## A table of calculated volume per atom and minimum direct gap for crystals that contain hafnium

Calculations with r2SCAN+rVV10 in the unnamed code gave the volume per atom and minimum direct gap for 8 crystals that contain hafnium, which are tabulated below. The column for mean atomic mass followed from the composition alone and did not depend on the calculations.

```
crystal             mean atomic mass (u)  volume per atom (Å³)  minimum direct gap (eV)
BaHf2PbO6 (P4/mmm)                  79.8                14.220                      4.0
ZrHfPb2O6 (P4/mmm)                  78.0                14.133                      2.9
HfO2 (CdI2 type)                    70.2                13.692                      5.4
HfSnO4 (Cmmm)                       60.2                12.272                      3.1
Mg4HfSnO8 (C2/m)                    37.3                11.542                      3.8
HfZnO3 (R-3)                        58.4                11.420                      4.9
MgHf2ZnO6 (R3)                      54.3                11.396                      5.2
ZrHfGe2O8 (Pmmm)                    45.2                11.093                      1.9
```

Crystals with a higher mean atomic mass mostly showed a larger volume per atom as well. Against this tendency, the mean atomic mass of MgHf2ZnO6 (54.3 u) exceeded that of Mg4HfSnO8 (37.3 u), while the volume per atom of MgHf2ZnO6, at 11.396 Å³, was smaller than that of Mg4HfSnO8, at 11.542 Å³. The extremes of the volume per atom were 14.220 Å³ for BaHf2PbO6 and 11.093 Å³ for ZrHfGe2O8.